### Computed maximum zone-centre phonon frequency without LO shift and lattice parameter a for crystals of the CsCl type

The maximum zone-centre phonon frequency without LO shift and lattice parameter a shown here for 11 crystals of the CsCl type come from PET-OMat-S calculations run in UPET. The mean atomic mass column comes straight from the chemical formula, not from the calculations.

| crystal | mean atomic mass (u) | max. phonon at Γ, no LO shift (cm⁻¹) | a (Å) |
|---|---|---|---|
| LaAg | 123 | 95 | 3.835 |
| ErMg | 96 | 214 | 3.757 |
| YAg | 98 | 118 | 3.644 |
| ZrIn | 103 | 164 | 3.555 |
| ScAg | 76 | 159 | 3.437 |
| TaNb | 137 | 191 | 3.318 |
| HfMo | 137 | 170 | 3.318 |
| TiRh | 75 | 188 | 3.107 |
| LiZn | 36 | 335 | 3.086 |
| CoAg | 83 | 207 | 3.068 |
| ZnNi | 62 | 238 | 2.886 |

There is a general tendency here: the lattice parameter a is mostly smaller where the maximum zone-centre phonon frequency without LO shift is higher. Not every pair fits. The maximum zone-centre phonon frequency without LO shift of ErMg is higher than that of HfMo (214 cm⁻¹ against 170 cm⁻¹), and still the lattice parameter a of ErMg is larger (3.757 Å against 3.318 Å).

The 4 crystals that contain silver have a mean maximum zone-centre phonon frequency without LO shift of 145 cm⁻¹, the others one of 214 cm⁻¹. Here the maximum zone-centre phonon frequency without LO shift falls steadily as one element moves down its group: ScAg 159 cm⁻¹, YAg 118 cm⁻¹, LaAg 95 cm⁻¹.